This entry covers 13 crystals that contain cadmium. Their effective hole mass, band gap and volume per atom were calculated with r2SCAN, using the unnamed plane-wave code. Mean atomic masses are taken from the formulas.

\begin{tabular}{lrrrrr}
\hline
crystal & structure & hole mass (mₑ) & band gap (eV) & volume per atom (Å³) & mean atomic mass (u) \\
\hline
Cd5PbS6 & C2/m & 0.570 & 0.8 & 21.27 & 80.1 \\
BeCdSi2As4 & I-4 & 0.224 & 1.4 & 21.37 & 59.7 \\
MgCdSi2As2P2 & C2 & 0.300 & 1.6 & 22.29 & 50.6 \\
Zn2CdHgS4 & R3m & 0.410 & 1.0 & 22.51 & 71.5 \\
Ba2ZnCdSe2O2 & Pm & 0.556 & 0.9 & 23.58 & 80.3 \\
Cd3P2 & Ia-3 & 0.119 & 0.5 & 23.72 & 79.8 \\
Cd2Ge2As3P & C2 & 0.073 & 0.4 & 24.52 & 78.2 \\
MgCd2Hg3S6 & Cm & 0.253 & 0.8 & 25.22 & 86.9 \\
Cd3Se2S & Cc & 0.271 & 1.2 & 27.64 & 87.9 \\
CdSe & wurtzite & 0.273 & 1.1 & 28.87 & 95.7 \\
Cd6Te3Se2S & P3m1 & 0.288 & 0.6 & 31.36 & 103.9 \\
Mg3ZnCd2Te6 & P31m & 0.345 & 1.9 & 33.36 & 94.1 \\
Cs4CdAsP & R3m & 1.354 & 0.9 & 47.11 & 107.1 \\
\hline
\end{tabular}

The mean atomic mass and the volume per atom tend to rise together. Some crystals do not follow this. Cd5PbS6 and Zn2CdHgS4 do not fit the tendency. The mean atomic mass is 80.1 u for Cd5PbS6 and 71.5 u for Zn2CdHgS4. The volume per atom is 21.27 Å³ for Cd5PbS6 and 22.51 Å³ for Zn2CdHgS4, so the volume per atom of Cd5PbS6 is smaller.